The following table contains calculated values: the entropy at 298 K and density of 10 crystals that contain hafnium, obtained with PET-OMAD-S in UPET. The mean atomic mass is included for reference. It is derived from the formula, not from the calculations.

```json
[
  {"crystal": "Mg2HfB6", "structure": "R-3m", "entropy at 298 K (J/(K·mol of atoms))": 12.63, "density (g/cm³)": 5.6, "mean atomic mass (u)": 32},
  {"crystal": "HfAl3", "structure": "I4/mmm", "entropy at 298 K (J/(K·mol of atoms))": 27.00, "density (g/cm³)": 6.4, "mean atomic mass (u)": 65},
  {"crystal": "HfSi2SnO8", "structure": "Cmmm", "entropy at 298 K (J/(K·mol of atoms))": 14.69, "density (g/cm³)": 6.6, "mean atomic mass (u)": 40},
  {"crystal": "ZrHfNi4Si4", "structure": "Cmmm", "entropy at 298 K (J/(K·mol of atoms))": 25.70, "density (g/cm³)": 7.7, "mean atomic mass (u)": 62},
  {"crystal": "HfSiO4", "structure": "I4_1/a", "entropy at 298 K (J/(K·mol of atoms))": 14.31, "density (g/cm³)": 7.8, "mean atomic mass (u)": 45},
  {"crystal": "Hf2TiB6", "structure": "R-3m", "entropy at 298 K (J/(K·mol of atoms))": 13.22, "density (g/cm³)": 9.3, "mean atomic mass (u)": 52},
  {"crystal": "HfRuSi", "structure": "Pnma", "entropy at 298 K (J/(K·mol of atoms))": 29.77, "density (g/cm³)": 11.0, "mean atomic mass (u)": 103},
  {"crystal": "HfNi2", "structure": "cubic Laves", "entropy at 298 K (J/(K·mol of atoms))": 34.84, "density (g/cm³)": 12.3, "mean atomic mass (u)": 99},
  {"crystal": "HfAg", "structure": "P4/nmm", "entropy at 298 K (J/(K·mol of atoms))": 40.45, "density (g/cm³)": 12.6, "mean atomic mass (u)": 143},
  {"crystal": "Hf3Ge", "structure": "Pm-3n", "entropy at 298 K (J/(K·mol of atoms))": 42.67, "density (g/cm³)": 13.0, "mean atomic mass (u)": 152}
]
```

As the entropy at 298 K increases, the mean atomic mass mostly increases too. An exception is HfSi2SnO8. Its entropy at 298 K of 14.69 J/(K·mol of atoms) exceeds the 13.22 J/(K·mol of atoms) of Hf2TiB6, but its mean atomic mass, 40 u, is lower than that of Hf2TiB6, 52 u. The entropy at 298 K ranges from 12.63 J/(K·mol of atoms) for Mg2HfB6 to 42.67 J/(K·mol of atoms) for Hf3Ge.